### Calculated outward shift of the neighbours, maximum shift of a host atom and defect formation energy of silicon vacancies

The table below lists the outward shift of the neighbours, maximum shift of a host atom and defect formation energy of 7 silicon vacancies, calculated with PBEsol in Quantum ESPRESSO.

| crystal | crystal structure | defect | mean outward shift of neighbours (Å) | max. shift of a host atom (Å) | defect formation energy (eV) |
|---|---|---|---|---|---|
| TaAlSiC | R3m | Si vacancy, cell of 27 atoms | -0.032 | 0.125 | 1.927 |
| Ti3NbSi4 | Pmmm | Si vacancy (site 2 of 2), −1.2% biaxial strain in the (001) plane, cell of 31 atoms | -0.028 | 0.095 | 2.253 |
| Ru4SiGe3 | R3 | Si vacancy, cell of 31 atoms | 0.031 | 0.121 | 3.233 |
| WMoSi2C4 | P3m1 | Si vacancy (site 2 of 2), cell of 31 atoms | 0.230 | 0.265 | 6.537 |
| MgSiO3 | R3c | Si vacancy, cell of 39 atoms | 0.194 | 0.285 | 13.528 |
| ZrHfSi2O8 | I-4 | Si vacancy (site 2 of 2), cell of 23 atoms | 0.196 | 0.207 | 14.252 |
| TiSiO4 | F-43m | Si vacancy, cell of 23 atoms | -0.052 | 0.052 | 16.892 |

For maximum shift of a host atom, the extremes are the Si vacancy in MgSiO3 with 0.285 Å and the Si vacancy in TiSiO4 with 0.052 Å. Where the maximum shift of a host atom is larger, the outward shift of the neighbours is in most cases larger too. This does not hold for the Si vacancy in TaAlSiC and the Si vacancy in Ti3NbSi4. The maximum shift of a host atom of the Si vacancy in TaAlSiC is larger (0.125 Å against 0.095 Å), while its outward shift of the neighbours is smaller (-0.032 Å against -0.028 Å).

Defect energies refer to neutral defects, with atoms exchanged with the pure elements.